### Calculated minimum optical phonon frequency, maximum zone-centre phonon frequency without LO shift, density of states near the Fermi level and formation energy of crystals that contain iridium

Below are 11 crystals that contain iridium with their minimum optical phonon frequency, maximum zone-centre phonon frequency without LO shift, density of states near the Fermi level and formation energy, each calculated with PBEsol using GPAW 26.7.0.

| crystal | min. optical phonon at Γ (cm⁻¹) | max. phonon at Γ, no LO shift (cm⁻¹) | DOS within 0.2 eV of the Fermi level (states/eV per atom) | formation energy (eV/atom) |
|---|---|---|---|---|
| CuIr2 (I4/mcm) | 51.30 | 466.03 | 1.406 | 0.45 |
| Li2GaIr (F-43m) | 174.19 | 446.61 | 0.292 | -0.36 |
| TiAl5Ir (P4/mmm) | 142.64 | 369.66 | 0.441 | -0.52 |
| Ti5Ir3 (P4/mmm) | 76.03 | 339.10 | 0.672 | -0.73 |
| AlCuIr (half-Heusler) | 180.49 | 280.22 | 0.462 | 0.07 |
| TiVIrMo (F-43m) | 195.85 | 277.94 | 0.391 | -0.52 |
| TiAlAgIr (F-43m) | 87.52 | 277.70 | 0.848 | -0.50 |
| CuIr (P3m1) | 83.55 | 253.36 | 0.819 | 0.10 |
| TiTaIrMo (F-43m) | 163.26 | 250.61 | 0.302 | -0.57 |
| NbCo2Ir (P4/mmm) | 151.70 | 240.74 | 0.807 | -0.35 |
| IrTe2 (Pnnm) | 75.41 | 193.14 | 0.818 | -0.23 |

Of all the crystals listed, TiVIrMo has the highest minimum optical phonon frequency (195.85 cm⁻¹) and CuIr2 the lowest (51.30 cm⁻¹). As a rule, the density of states near the Fermi level is lower where the minimum optical phonon frequency is higher, with some exceptions. The trend does not hold for AlCuIr and TiTaIrMo. With 180.49 cm⁻¹ against 163.26 cm⁻¹, AlCuIr has the higher minimum optical phonon frequency, and still its density of states near the Fermi level, at 0.462 states/eV per atom, is higher than that of TiTaIrMo, at 0.302 states/eV per atom. A second exception is TiVIrMo against Li2GaIr: TiVIrMo has the higher minimum optical phonon frequency (195.85 cm⁻¹ against 174.19 cm⁻¹), yet its density of states near the Fermi level of 0.391 states/eV per atom is higher than the 0.292 states/eV per atom of Li2GaIr.